Calculated Young's modulus, Poisson's ratio and longitudinal speed of sound of crystals that contain indium

The table lists the Young's modulus, Poisson's ratio and longitudinal speed of sound of 12 crystals that contain indium, as calculated at the MACE-MPA-0+D3(BJ) level with MACE 0.3.16.

```
crystal             Young's modulus (GPa)  Poisson's ratio  longitudinal speed of sound (km/s)
In2CdSe3S (P1)                       38.5           0.3084                                 3.2
In2CdSe2S2 (C2)                      41.4           0.3028                                 3.4
Li4Ga3InSe8 (R3m)                    37.2           0.3337                                 3.6
Zn3In3AsP2Te3 (Cm)                   59.0           0.3373                                 4.1
Al2Ga3InAs6 (C222)                   81.2           0.3136                                 4.9
GaInCu2O4 (P2/m)                    121.6           0.3494                                 5.6
AlIn2Cu3O6 (C2/m)                   119.6           0.3538                                 5.7
AlInCu2O4 (P-3m1)                   115.3           0.3601                                 5.8
ScZn3InO6 (R3m)                     121.4           0.3540                                 6.1
Y2GaInO6 (P-6m2)                    167.6           0.3263                                 6.6
Al5GaIn2O12 (P1)                    193.8           0.3035                                 7.4
Al2GaInO6 (P-3m1)                   238.6           0.2977                                 7.7
```

- A tendency is observed for the longitudinal speed of sound to be higher where the Young's modulus is higher.
- GaInCu2O4 goes against this: its Young's modulus is higher than that of AlInCu2O4 (121.6 GPa against 115.3 GPa), yet its longitudinal speed of sound is lower (5.6 km/s against 5.8 km/s).
- The extremes of the longitudinal speed of sound are given by Al2GaInO6 with 7.7 km/s at the upper end and by In2CdSe3S with 3.2 km/s at the lower end.